Distance to the site's neighbours and maximum gap near the Fermi level computed for point defects in crystals that contain sulfur

This entry recorded the distance to the site's neighbours and maximum gap near the Fermi level of 17 point defects in crystals that contain sulfur. All values were calculated at the PBE level with VASP 6.6.1.

| crystal | crystal structure | defect | mean distance to neighbours (Å) | max. gap near the Fermi level (eV) |
|---|---|---|---|---|
| MoTeS | – | 25% Sb, sheet | 2.799 | 0.675 |
| MgZn4Se4S | R3m | Te-doped, cell of 30 atoms | 2.684 | 1.179 |
| HfS2 | – | I-doped, sheet, cell of 36 atoms | 3.037 | 1.292 |
| Zn3Se2S | Imm2 | 10% Sb | 2.584 | 1.001 |
| FeS2 | Pnnm | Cl-doped, cell of 24 atoms | 2.375 | 0.341 |
| Sc4Te2Se3S | – | Br-doped, sheet, cell of 20 atoms | 2.775 | 0.315 |
| K2LiAgS2 | P-4m2 | Na-doped, cell of 24 atoms | 3.129 | 1.312 |
| Sb4Te3S3 | – | Cl-doped, sheet, cell of 20 atoms | 3.117 | 0.448 |
| ScCuSO | Pmm2 | 25% Zn | 2.174 | 0.343 |
| ZnS | wurtzite | 25% Br, −0.5% biaxial strain in the (0001) plane | 2.779 | 0.641 |
| Li5CuSO2 | P4/mmm | As-doped, cell of 36 atoms | 2.672 | 1.771 |
| Pb2TeS | R-3m | 25% Se, −1.5% biaxial strain in the (0001) plane | 3.071 | 0.346 |
| Sb2S3 | – | 12.5% Cd, sheet | 2.697 | 1.081 |
| Mg3Zn2CdS6 | P3m1 | 5.56% I | 2.877 | 1.695 |
| Mg3Se2S | P3m1 | Cl-doped, cell of 24 atoms | 2.696 | 2.281 |
| Li2S | antifluorite | Ni-doped, cell of 48 atoms | 2.414 | 1.698 |
| ZnCdSeS | P3m1 | N-doped, −1% biaxial strain in the (0001) plane, cell of 36 atoms | 2.135 | 0.968 |

The maximum gap near the Fermi level ranged from 0.315 eV for Br-doped Sc4Te2Se3S to 2.281 eV for Cl-doped Mg3Se2S. Sorting the crystals by maximum gap near the Fermi level left their values of distance to the site's neighbours without any clear pattern. With a maximum gap near the Fermi level of 0.343 eV, ScCuSO with 25% Zn was close to Pb2TeS with 25% Se (0.346 eV), but its distance to the site's neighbours of 2.174 Å differed clearly from the 3.071 Å of Pb2TeS with 25% Se.